Bulk modulus and Poisson's ratio for crystals of space group R3

Calculated values of bulk modulus and Poisson's ratio follow for 6 crystals of space group R3. Method: GFN1-xTB. Program: tblite. The mean atomic mass comes from the formula, not from the calculations.

| crystal | bulk modulus (GPa) | Poisson's ratio | mean atomic mass (u) |
|---|---|---|---|
| Ge7Sn5 | 67 | 0.3442 | 92 |
| In7As6P | 55 | 0.3850 | 92 |
| Co3IrSi4 | 172 | 0.3358 | 60 |
| Co6PdPtSi8 | 157 | 0.3470 | 55 |
| Al7As6P | 68 | 0.3120 | 48 |
| Ge7C5 | 121 | 0.2491 | 47 |

On the whole, the Poisson's ratio is higher where the mean atomic mass is higher. Not every pair follows the tendency. Ge7Sn5 has a higher mean atomic mass than Co6PdPtSi8 (92 u and 55 u), but its Poisson's ratio is lower (0.3442 and 0.3470). Of the crystals listed, In7As6P has the highest Poisson's ratio (0.3850). The lowest belongs to Ge7C5 (0.2491).